# Table of Poisson's ratio, mean nearest-neighbour distance and shear modulus for crystals of the Cu3Au type that contain lead

For 6 crystals of the Cu3Au type that contain lead, the table gives the Poisson's ratio, mean nearest-neighbour distance and shear modulus as calculated with PBEsol in GPAW.

```
crystal  Poisson's ratio  mean nearest-neighbour distance (Å)  shear modulus (GPa)
LaPb3              0.309                                3.447                24.38
CaPb3              0.312                                3.435                19.04
NaPb3              0.347                                3.423                13.35
Zn3Pb              0.450                                2.986                 6.08
Pt3Pb              0.383                                2.876                51.65
Pd3Pb              0.347                                2.855                54.47
```

- At 0.450, the Poisson's ratio of Zn3Pb is the highest in the table. At 0.309, that of LaPb3 is the lowest.
- Crystals with a larger mean nearest-neighbour distance mostly have a lower Poisson's ratio.
- Zn3Pb and Pd3Pb are an exception. With 2.986 Å against 2.855 Å, Zn3Pb has the larger mean nearest-neighbour distance, yet its Poisson's ratio of 0.450 is higher than the 0.347 of Pd3Pb.